# Computed band gaps of crystals that contain lithium

The following table presents the band gaps of 6 crystals that contain lithium, as calculated with rev-vdW-DF2 using CP2K. The atomic positions and cell shapes were taken from earlier relaxations carried out with LDA. Of the quantities listed, the mean atomic mass alone is taken from the formula and not from the calculations.

```
crystal             band gap (eV)  mean atomic mass (u)
Li7TaO6 (R3)                 4.68                    23
Cs2LiYF6 (Fm-3m)             8.07                    48
LiAgCl2 (I4_1/amd)           1.53                    46
LiAgH2 (I4_1/amd)            0.00                    29
LiHg3 (P6_3/mmc)             0.00                   152
LiAgF2 (I4_1/amd)            0.42                    38
```

A comparison of averages gives a mean band gap of 0.65 eV for the 3 crystals that contain silver, against 4.25 eV for all other entries. Within this table, the band gap and the mean atomic mass show no clear relation to each other.